### Values of effective hole mass and volume per atom in crystals that contain magnesium

Using the unnamed code and PBE, we obtained the effective hole mass and volume per atom of 12 crystals that contain magnesium, listed in the table that follows.

\begin{tabular}{lrr}
\hline
crystal & hole mass (mₑ) & volume per atom (Å³) \\
\hline
Mg2Zn4Se5S (P3m1) & 0.396 & 24.067 \\
Mg2Cd4TeS5 (P3m1) & 0.435 & 26.680 \\
MgZn3Cd2O6 (P31m) & 0.437 & 13.698 \\
MgZn5S6 (Cm) & 0.501 & 20.663 \\
MgZnCd2S3O (Pm) & 0.510 & 21.900 \\
Mg2AlIn3S8 (R-3m) & 0.738 & 22.073 \\
Mg5TeSe4 (I-4m2) & 0.742 & 28.324 \\
MgO (wurtzite) & 1.006 & 12.182 \\
Mg3Zn3Al3GaO12 (Cm) & 1.822 & 10.990 \\
Mg2ZnGeO4 (Amm2) & 2.211 & 13.926 \\
MgHfSi2O7 (C2) & 2.593 & 11.776 \\
MgRh2O4 (spinel) & 2.932 & 11.454 \\
\hline
\end{tabular}

- Mg5TeSe4 has the largest volume per atom in the table, at 28.324 Å³, and Mg3Zn3Al3GaO12 has the smallest volume per atom, at 10.990 Å³.
- Crystals with a larger volume per atom tend to have a smaller effective hole mass, though not necessarily without exceptions.
- One exception is given by Mg5TeSe4 and MgZn3Cd2O6: the volume per atom is larger for Mg5TeSe4 (28.324 Å³) than for MgZn3Cd2O6 (13.698 Å³), while the effective hole mass is larger for Mg5TeSe4 (0.742 mₑ) than for MgZn3Cd2O6 (0.437 mₑ).
- Splitting the table, we find a mean volume per atom of 13.704 Å³ for the 7 crystals that contain oxygen and of 24.361 Å³ for all others.
- With a nearly equal volume per atom (13.698 Å³ versus 13.926 Å³), MgZn3Cd2O6 and Mg2ZnGeO4 still have a markedly different effective hole mass, 0.437 mₑ versus 2.211 mₑ.

The densities here are likely slightly too low, since PBE usually gives volumes a little larger than measured. These results say nothing about whether every crystal here can be made. Some are known only from calculations.